For 15 films that contain tin, the band gap and surface energy were calculated with PBE in Quantum ESPRESSO 7.5 and are given in the table.

| crystal | crystal structure | film | band gap (eV) | surface energy (J/m²) |
|---|---|---|---|---|
| Li2MgGe2Sn(11-20) | R3m | 6.8 Å | 0.0 | 0.57 |
| Y2AlGe2Sn(100) | C2/m | 10.4 Å | 0.0 | 1.05 |
| NiCuAgSn(110) | F-43m | 4.4 Å | 0.0 | 0.80 |
| Li2SnPb(110) | Heusler | 5.0 Å | 0.0 | 0.42 |
| CaSn(100) | Cmcm | 4.8 Å | 0.0 | 0.82 |
| LaCu2Sn2(100) | P4/nmm | 4.5 Å | 0.0 | 0.84 |
| IrSn4(110) | Ccce | 8.4 Å | 0.0 | 0.71 |
| CdSn2Te3(10-10) | P-3m1 | 3.9 Å | 0.3 | 0.29 |
| SnSe(001) | rock salt | 9.0 Å | 0.4 | 0.21 |
| Sn3PbO8(010) | Cmmm | 6.9 Å | 0.6 | 0.71 |
| Sn4PbSe5(100) | I4/mmm | 8.6 Å | 0.8 | 0.19 |
| Si2GeSnC2(010) | Cm | 3.5 Å | 1.3 | 0.75 |
| SnPb2TeS2(11-20) | P3m1 | 4.3 Å | 1.4 | 0.14 |
| Cd2SnF6(100) | I4/mmm | 4.0 Å | 1.8 | 0.25 |
| Rb2SnF6(10-10) | P-3m1 | 16.1 Å | 5.3 | 0.16 |

A tendency is seen for the band gap to be smaller in crystals whose surface energy is higher. Si2GeSnC2(010) does not follow this tendency. Compared with Li2SnPb(110), it has the higher surface energy (0.75 J/m² against 0.42 J/m²), but the larger band gap (1.3 eV against 0.0 eV). The highest surface energy in the table is found for Y2AlGe2Sn(100) (1.05 J/m²), the lowest for SnPb2TeS2(11-20) (0.14 J/m²).